Each row holds one of 18 crystals of space group R3m that contain sulfur. The columns give volume per atom, maximum zone-centre phonon frequency without LO shift and minimum optical phonon frequency. The values come from calculations with PBE+D3(BJ) in VASP.

```
crystal     volume per atom (Å³)  max. phonon at Γ, no LO shift (cm⁻¹)  min. optical phonon at Γ (cm⁻¹)
In4TeSe2S                 29.921                                   244                            19.53
BiSb3Te4S2                29.067                                   225                            20.54
Al4TeSe2S                 25.097                                   460                            22.27
BiPTe2S                   26.032                                   279                            25.89
InS                       26.179                                   289                            47.04
GaSbTe2S                  25.549                                   233                            48.81
InSbS3                    22.857                                   289                            51.36
Sb2Te2S                   28.440                                   210                            52.01
GaS                       21.391                                   359                            71.57
Al2SeS                    22.905                                   477                            73.67
SiPbCS                    21.715                                   970                            82.06
PtTeS                     20.514                                   220                            96.73
ZrSeS                     22.918                                   323                            99.42
LiBS2                     14.636                                   936                           129.26
WTeS                      20.347                                   396                           152.06
MoSeS                     18.305                                   437                           206.11
PdSO                      16.016                                   448                           322.06
PtSO                      16.819                                   447                           354.70
```

The table shows a tendency. As the minimum optical phonon frequency grows, the volume per atom mostly falls. The tendency fails for Sb2Te2S and Al4TeSe2S. The minimum optical phonon frequency is 52.01 cm⁻¹ for Sb2Te2S and 22.27 cm⁻¹ for Al4TeSe2S. The volume per atom is 28.440 Å³ for Sb2Te2S and 25.097 Å³ for Al4TeSe2S, so that of Sb2Te2S is larger. Another departure from the tendency involves ZrSeS and GaS. Of the two, ZrSeS has the higher minimum optical phonon frequency (99.42 cm⁻¹ versus 71.57 cm⁻¹). Its volume per atom is larger, however, with 22.918 Å³ versus 21.391 Å³ for GaS.